The table lists the lattice parameter a and maximum zone-centre phonon frequency without LO shift of 10 crystals of the Cu3Au type, all calculated with PBEsol in VASP 6.6.1.

| crystal | a (Å) | max. phonon at Γ, no LO shift (cm⁻¹) |
|---|---|---|
| Al3Co | 3.76 | 408.09 |
| LiPt3 | 3.83 | 385.27 |
| Fe3Ge | 3.58 | 287.01 |
| TiZn3 | 3.86 | 264.82 |
| Mg3Sn | 4.44 | 242.68 |
| HfZn3 | 3.97 | 195.64 |
| TaCu3 | 3.77 | 178.99 |
| La3Mg | 5.02 | 175.10 |
| YAu3 | 4.28 | 150.95 |
| BaPb3 | 5.02 | 113.74 |

Of the crystals in the table, Al3Co has the highest maximum zone-centre phonon frequency without LO shift, at 408.09 cm⁻¹, and BaPb3 the lowest, at 113.74 cm⁻¹. The maximum zone-centre phonon frequency without LO shift and the lattice parameter a broadly run against each other: crystals whose maximum zone-centre phonon frequency without LO shift is higher mostly have a smaller lattice parameter a. TiZn3 and TaCu3 do not fit the pattern. With 264.82 cm⁻¹, TiZn3 has a higher maximum zone-centre phonon frequency without LO shift than TaCu3 with 178.99 cm⁻¹, yet the lattice parameter a of TiZn3 (3.86 Å) is larger than that of TaCu3 (3.77 Å).